Mean nearest-neighbour distance and work function for a set of films with (110) faces

For 15 films with (110) faces, mean nearest-neighbour distance and work function were computed with GPAW at the PBEsol level and are collected below.

| crystal | crystal structure | film | mean nearest-neighbour distance (Å) | work function (eV) |
|---|---|---|---|---|
| GaFe2Co3(110) | P4/mmm | 6.0 Å | 2.3900 | 4.927 |
| Co4AgPd(110) | – | 7 Å, Ag at the surface | 2.3996 | 4.758 |
| TaNbP2(110) | Pmm2 | 5.9 Å | 2.4534 | 3.959 |
| Al2CoCu(110) | P4/mmm | 4.0 Å | 2.4726 | 4.746 |
| CoPt(110) | P4/mmm | 9.4 Å | 2.5740 | 5.214 |
| W3Mo2(110) | C2/m | 12.6 Å | 2.6269 | 4.318 |
| Li2ScAg2(110) | C2/m | 6.9 Å | 2.6875 | 2.877 |
| BaGe2(110) | I4_1/amd | 8.3 Å | 2.7451 | 3.183 |
| Hf4CuAu(110) | – | 9 Å, Cu at the surface | 2.7575 | 3.772 |
| MgAu(110) | CsCl type | 4.6 Å | 2.7794 | 3.952 |
| Ag(110) | fcc | 7.2 Å | 2.8024 | 4.297 |
| Ti2HgSn(110) | – | 7 Å, Hg at the surface | 2.8429 | 4.279 |
| ScZrGa2(110) | Pmmm | 4.8 Å | 2.8629 | 3.935 |
| NaBi(110) | – | 12 Å, Na at the surface | 3.3306 | 3.582 |
| Cs(110) | – | 8 Å, Cs at the surface | 5.3661 | 2.045 |

Crystals with a larger mean nearest-neighbour distance tend to have a smaller work function. An exception is Ti2HgSn(110), whose mean nearest-neighbour distance of 2.8429 Å exceeds that of Li2ScAg2(110) (2.6875 Å), yet whose work function (4.279 eV) is larger than that of Li2ScAg2(110) (2.877 eV).